# Table of electron affinity, minimum direct gap and surface energy relative to the bulk and H2 for films with (11-20) faces that contain germanium

Listed are 9 films with (11-20) faces that contain germanium with their electron affinity, minimum direct gap and surface energy relative to the bulk and H2, all calculated with r2SCAN as implemented in the unnamed code.

| crystal | crystal structure | film | electron affinity (eV) | minimum direct gap (eV) | surface energy against bulk and H2 (J/m²) |
|---|---|---|---|---|---|
| Ge3Sn(11-20) | P3m1 | 6.2 Å, H-capped | 3.1 | 2.23 | 0.3 |
| Si2Ge3Sn(11-20) | P3m1 | 4.1 Å, H-capped | 2.8 | 2.30 | 0.2 |
| Ge2Sn(11-20) | P3m1 | 8.5 Å, H-capped | 3.6 | 1.14 | 0.3 |
| Si3Ge(11-20) | P3m1 | 15.6 Å, H-capped | 3.4 | 1.42 | 0.2 |
| Si2GeSn(11-20) | P3m1 | 4.1 Å, H-capped | 2.5 | 3.38 | 0.2 |
| GeSn3(11-20) | P3m1 | 6.8 Å, H-capped | 3.4 | 1.70 | 0.4 |
| SiGe(11-20) | P3m1 | 6.0 Å, H-capped | 3.1 | 1.75 | 0.2 |
| SiGe3Sn2(11-20) | P3m1 | 4.2 Å, H-capped | 3.1 | 2.21 | 0.3 |
| GeSn(11-20) | P3m1 | 8.6 Å, H-capped | 3.8 | 0.76 | 0.3 |

In general, the minimum direct gap is smaller where the electron affinity is larger. Averaged over the 5 crystals that contain silicon, the minimum direct gap is 2.21 eV, compared with 1.46 eV for the rest.